# Electron affinity, band gap and ionisation energy for a set of films with (001) faces

The table lists the electron affinity, band gap and ionisation energy of 7 films with (001) faces, all calculated with PBE+D3(BJ) in SIESTA. Before these calculations, all structures had been relaxed with PBEsol.

| crystal | crystal structure | film | electron affinity (eV) | band gap (eV) | ionisation energy (eV) |
|---|---|---|---|---|---|
| SiO2(001) | P4_12_12 | 21.1 Å | 4.1 | 4.04 | 8.09 |
| GeO2(001) | P4_12_12 | 7.2 Å | 5.6 | 2.31 | 7.87 |
| ZnSnO3(001) | C2/m | 11.8 Å | 5.9 | 1.65 | 7.52 |
| Si3GeO8(001) | Immm | 9.1 Å | 5.3 | 2.14 | 7.46 |
| ZnSb2O6(001) | P4_2/mnm | 9.3 Å | 6.3 | 0.82 | 7.09 |
| MgSn2O5(001) | Cmcm | 15.3 Å | 5.3 | 0.96 | 6.30 |
| BaSeS3(001) | P2_1/m | 13.6 Å | 3.6 | 1.02 | 4.63 |

No crystal in the table had a band gap above that of SiO2(001), which was 4.04 eV, or below that of ZnSb2O6(001), which was 0.82 eV. In most cases, a larger band gap went with a higher ionisation energy. The tendency did not hold for BaSeS3(001) and ZnSb2O6(001). BaSeS3(001) had a band gap of 1.02 eV and an ionisation energy of 4.63 eV, while ZnSb2O6(001) had 0.82 eV and 7.09 eV, so the larger band gap came with the lower ionisation energy.